**Sheets that contain selenium compared by electron affinity, ionisation energy and minimum direct gap**

This table covers 11 sheets that contain selenium. For each, it gives the electron affinity, ionisation energy and minimum direct gap, calculated with HSE06 in VASP. The crystal structures were relaxed with r2SCAN+D3(BJ) beforehand.

```
crystal                     form  electron affinity (eV)  ionisation energy (eV)  minimum direct gap (eV)
Hf2TiSe3S3              2 layers                   5.140                     6.1                    1.032
TiSn3SeS7               2 layers                   5.736                     7.1                    1.317
Sb2Se3                  2 layers                   4.839                     5.5                    0.682
Sn2Se3S                 2 layers                   5.027                     6.6                    1.671
WMoSe3S                 2 layers                   3.553                     5.3                    2.008
MoTeSe              single layer                   3.660                     5.4                    1.715
GaSe        parallel, Se over Se                   3.405                     6.1                    2.715
In2SeS              single layer                   4.054                     6.6                    2.663
ZrHf2Se4S2              2 layers                   4.848                     6.2                    2.126
ZrSn3Se8            single layer                   5.666                     6.6                    0.953
Sb2TeSe2    parallel, Se over Se                   4.583                     5.6                    1.122
```

In most cases, a larger electron affinity goes with a higher ionisation energy. Hf2TiSe3S3 and In2SeS go against this trend. The electron affinity of Hf2TiSe3S3 is larger (5.140 eV against 4.054 eV). Yet its ionisation energy is lower: 6.1 eV against 6.6 eV. Likewise, Sb2Se3 has a larger electron affinity than GaSe (4.839 eV vs. 3.405 eV) but a lower ionisation energy (5.5 eV vs. 6.1 eV). For the 3 crystals that contain tin, the electron affinity averages 5.476 eV. The remaining crystals average 4.260 eV. For electron affinity, TiSn3SeS7 stands at the top with 5.736 eV. GaSe stands at the bottom with 3.405 eV.